### Computed density of states near the Fermi level and mean nearest-neighbour distance for films with (111) faces

The table lists the calculated density of states near the Fermi level and mean nearest-neighbour distance of 17 films with (111) faces. All values were obtained with PBEsol in Quantum ESPRESSO.

| crystal | crystal structure | film | DOS within 0.2 eV of the Fermi level (states/eV per atom) | mean nearest-neighbour distance (Å) |
|---|---|---|---|---|
| Cu(111) | fcc | 12.4 Å | 0.314 | 2.513 |
| Au(111) | fcc | 7.1 Å | 0.317 | 2.882 |
| Rb2SbBr6(111) | Fm-3m | 12.3 Å | 0.322 | 2.888 |
| W(111) | bcc | 10.9 Å | 0.480 | 2.602 |
| Al(111) | fcc | 9.3 Å | 0.485 | 2.830 |
| IrSi2(111) | fluorite | 6.6 Å | 0.501 | 2.402 |
| ScIn3(111) | Cu3Au type | 10.3 Å | 0.546 | 3.068 |
| RuGe2(111) | fluorite | 10.2 Å | 0.646 | 2.504 |
| Co(111) | – | 8 Å, Co at the surface | 0.756 | 2.394 |
| Cu2Ru3(111) | – | 11 Å, Cu at the surface | 0.913 | 2.617 |
| Pd2Ir3(111) | – | 11 Å, Pd at the surface | 1.000 | 2.683 |
| Mo(111) | bcc | 5.4 Å | 1.264 | 2.507 |
| Cr(111) | bcc | 6.5 Å | 1.280 | 2.298 |
| CuRu3(111) | Cu3Au type | 6.5 Å | 1.454 | 2.596 |
| Fe2Au(111) | – | 7 Å, Fe at the surface | 1.518 | 2.691 |
| Pt(111) | fcc | 9.0 Å | 1.819 | 2.758 |
| Sc(111) | – | 8 Å, Sc at the surface | 2.416 | 3.137 |

For the crystals in the table, the mean nearest-neighbour distance gives no clear indication of the density of states near the Fermi level. The density of states near the Fermi level is highest for Sc(111) (2.416 states/eV per atom) and lowest for Cu(111) (0.314 states/eV per atom).